Here the calculated maximum atomic spin moment and gap between filled and empty levels are shown for 9 point defects in crystals that contain oxygen. The values come from SCAN calculations carried out in VASP. The calculations start from structures that were relaxed earlier with r2SCAN.

| crystal | crystal structure | defect | max. spin moment of an atom (μB) | gap between filled and empty levels (eV) |
|---|---|---|---|---|
| WO3 | ReO3 type | N-doped, cell of 32 atoms | 0.589 | 0.00 |
| ZrHfTi2O8 | Pm | P-doped, cell of 24 atoms | 0.357 | 1.28 |
| Zr2HfTiO8 | Cmmm | N-doped, cell of 24 atoms | 0.538 | 1.25 |
| SiCO4 | P2_1 | Al-doped, cell of 24 atoms | 0.211 | 0.00 |
| InBO3 | R-3c | 4.17% N | 0.613 | 2.06 |
| LuYTa2O8 | C2 | Hf-doped, cell of 24 atoms | 0.229 | 0.00 |
| LiHO | – | H vacancy, sheet, cell of 23 atoms | 0.732 | 2.03 |
| NaReO4 | I4_1/a | 12.5% N | 0.534 | 0.83 |
| BiSbO4 | Cmmm | Cl-doped, cell of 24 atoms | 0.245 | 0.22 |

Across most of the table, the crystals with a larger gap between filled and empty levels are also the ones with a larger maximum atomic spin moment. This does not hold for P-doped ZrHfTi2O8 and N-doped WO3. Although P-doped ZrHfTi2O8 has the larger gap between filled and empty levels of the two (1.28 eV against 0.00 eV), its maximum atomic spin moment is smaller, at 0.357 μB against 0.589 μB.